# Table of lattice parameter b and lattice parameter a for crystals of space group P2/m that contain carbon

Below are PET-OMat-S values of lattice parameter b and lattice parameter a for 13 crystals of space group P2/m that contain carbon, all calculated with UPET.

| crystal | b (Å) | a (Å) |
|---|---|---|
| AlAgB4C4 | 2.7676 | 4.713 |
| Li3CuB4C4 | 2.7594 | 4.763 |
| CrMoC2S2 | 3.0351 | 4.768 |
| Ti8CN3 | 3.0617 | 4.994 |
| SrNb2C2 | 3.2270 | 5.015 |
| TiWCN | 2.9381 | 5.093 |
| Ti3TaNb2C6 | 3.1277 | 5.411 |
| TiTaNb2C4 | 3.1523 | 5.453 |
| TaNb2C3 | 3.1793 | 5.511 |
| TaNb7C8 | 3.1831 | 5.516 |
| Hf2TiC3 | 3.2257 | 5.576 |
| Si3C | 3.4171 | 5.816 |
| Ge3C | 3.6713 | 6.055 |

A larger lattice parameter b mostly goes with a larger lattice parameter a, though not in every case. Exceptions exist. One is SrNb2C2, whose lattice parameter b of 3.2270 Å is larger than the 3.1523 Å of TiTaNb2C4, while its lattice parameter a of 5.015 Å is smaller than the 5.453 Å of TiTaNb2C4.

The comparison of Ti8CN3 with TiWCN also runs against the tendency. Ti8CN3 has a larger lattice parameter b, 3.0617 Å compared with 2.9381 Å, while its lattice parameter a, 4.994 Å, is smaller than that of TiWCN, 5.093 Å. Ge3C has the largest lattice parameter a (6.055 Å) and AlAgB4C4 the smallest lattice parameter a (4.713 Å).